### Point defects in crystals that contain titanium: calculated defect formation energy and maximum shift of a host atom

For 13 point defects in crystals that contain titanium, the table shows the defect formation energy and maximum shift of a host atom. These were obtained from SevenNet-l3i5 calculations in SevenNet 0.13.0.

\begin{tabular}{lrrrr}
\hline
crystal & crystal structure & defect & defect formation energy (eV) & max. shift of a host atom (Å) \\
\hline
SrTiO3 & cubic perovskite & Sr vacancy, cell of 39 atoms & 8.148 & 0.08 \\
Ti4PdPt3Ge4 & P-43m & Pt vacancy, cell of 23 atoms & 2.582 & 0.29 \\
ZrTiN2 & R-3m & Zr vacancy, cell of 27 atoms & 2.529 & 0.09 \\
ZrHfTi2O8 & Pmm2 & Zr interstitial, cell of 25 atoms & 2.085 & 0.91 \\
Ti2N2O & Cmc2\_1 & N interstitial, cell of 31 atoms & 1.957 & 0.80 \\
TiH2 & fluorite & Ti vacancy, cell of 47 atoms & 1.915 & 0.06 \\
Zr3TiO8 & I-42m & Zr interstitial, cell of 25 atoms & 1.744 & 0.54 \\
Ti2SiGe & P2/m & Ge vacancy, cell of 23 atoms & 1.151 & 0.25 \\
K2TiF6 & P-3m1 & F interstitial, cell of 28 atoms & 0.407 & 0.95 \\
Zr2TiPtSi4 & Pm & Zr-on-Ti antisite, cell of 32 atoms & 0.015 & 0.10 \\
TiCuW & P3m1 & Ti-on-W antisite, cell of 27 atoms & -0.221 & 0.05 \\
Hf2TiNbN4 & Pmmm & Ti-on-Nb antisite, cell of 32 atoms & -1.432 & 0.09 \\
HfTiO4 & P2\_1/m & F interstitial, cell of 25 atoms & -1.557 & 0.59 \\
\hline
\end{tabular}

Of all crystals in the table, the F interstitial in K2TiF6 has the largest maximum shift of a host atom, at 0.95 Å. The smallest maximum shift of a host atom belongs to the Ti-on-W antisite in TiCuW, at 0.05 Å. No clear link between the maximum shift of a host atom and the defect formation energy can be seen here. The mean maximum shift of a host atom is 0.58 Å for the 5 crystals that contain oxygen. It is 0.23 Å for the remaining crystals.

Each defect is neutral. Its energy is given for atoms exchanged with the pure elements.